Calculated maximum atomic spin moment, maximum gap near the Fermi level and change in volume per atom of silicon-doped crystals

Listed here are 7 silicon-doped crystals with their maximum atomic spin moment, maximum gap near the Fermi level and change in volume per atom. I obtained every value from PBE calculations run in VASP 6.6.1.

```
crystal  crystal structure                      defect  max. spin moment of an atom (μB)  max. gap near the Fermi level (eV)  change in volume (%)
ScAlO3                 R3c  Si-doped, cell of 40 atoms                               0.2                               4.653                -0.713
Al2O3                  R-3  Si-doped, cell of 40 atoms                               0.3                               4.507                 1.647
AlBO3                 R-3c  Si-doped, cell of 40 atoms                               0.3                               4.031                 2.491
CrAl3O6                 R3  Si-doped, cell of 40 atoms                               3.0                               2.202                 0.261
AlN               wurtzite  Si-doped, cell of 36 atoms                               0.2                               1.629                 4.943
GaAlN2               P-4m2  Si-doped, cell of 32 atoms                               0.2                               0.756                 5.266
Na3BN2              P2_1/c  Si-doped, cell of 24 atoms                               0.1                               0.682                 5.945
```

Crystals with a larger change in volume per atom mostly have a smaller maximum gap near the Fermi level. Si-doped Al2O3 goes against this. Its change in volume per atom is larger than that of Si-doped CrAl3O6 (1.647 % against 0.261 %), yet its maximum gap near the Fermi level is larger (4.507 eV against 2.202 eV).

At the top end of change in volume per atom is Si-doped Na3BN2 with 5.945 %. At the bottom end is Si-doped ScAlO3 with -0.713 %. Mean change in volume per atom: 0.921 % for the 4 crystals that contain oxygen, 5.385 % for the rest.